Calculated minimum optical phonon frequency, Poisson's ratio and Fermi velocity (method r2SCAN, code unnamed) are tabulated for 8 crystals that contain silicon.

| crystal | structure | min. optical phonon at Γ (cm⁻¹) | Poisson's ratio | mean Fermi velocity (×10⁵ m/s) |
|---|---|---|---|---|
| W2SiC | P-6m2 | 145 | 0.248 | 5.1 |
| ZrHfSiGe | P4/mmm | 92 | 0.304 | 4.5 |
| TaNiSi | half-Heusler | 237 | 0.321 | 4.0 |
| ZrNbSi2 | R-3m | 161 | 0.307 | 4.0 |
| ZrMoSi2 | R-3m | 137 | 0.336 | 3.7 |
| NbRuSi | half-Heusler | 189 | 0.369 | 3.2 |
| VRuSi | half-Heusler | 193 | 0.420 | 2.4 |
| TiPtSi | half-Heusler | 256 | 0.311 | 2.1 |

Poisson's ratio and Fermi velocity mostly move in opposite directions in this set. Compare ZrMoSi2 and TiPtSi: Poisson's ratio 0.336 and 0.311, Fermi velocity 3.7 ×10⁵ m/s and 2.1 ×10⁵ m/s. Despite the higher Poisson's ratio, ZrMoSi2 has the higher Fermi velocity. In the table, W2SiC has the lowest Poisson's ratio, 0.248, and VRuSi the highest, 0.420.